## Results for crystals of space group I-42d: band gaps

The table lists the band gaps of 16 crystals of space group I-42d, calculated with GLLB-SC in GPAW 26.7.0. Before these calculations, the crystal structures were relaxed with PBEsol. The mean atomic mass was derived from the formula rather than computed.

```
crystal,band gap (eV),mean atomic mass (u)
LiPN2,6.683,16
MgSiN2,6.507,20
Si2GeN4,5.216,26
CuPN2,3.811,31
GeO2,6.845,35
MgGeP2,2.495,40
ZnCl2,6.921,45
MgHfN2,4.768,58
SiSe2,3.913,62
AlCuSe2,2.517,62
Hf2SiN4,3.370,63
AlAgSe2,2.493,73
AlCuTe2,2.452,86
AlAgTe2,2.281,98
GaAgTe2,0.824,108
ZnCdTe2,1.712,108
```

At the top of the range in band gap stood ZnCl2 with 6.921 eV, and at the bottom GaAgTe2 with 0.824 eV. As a tendency, crystals with a larger band gap showed a lower mean atomic mass. One exception was ZnCl2: its band gap was larger than that of Si2GeN4 (6.921 eV against 5.216 eV), yet its mean atomic mass was higher (45 u against 26 u). The mean band gap was 1.817 eV for the 4 crystals that contain tellurium, against 4.628 eV for the rest.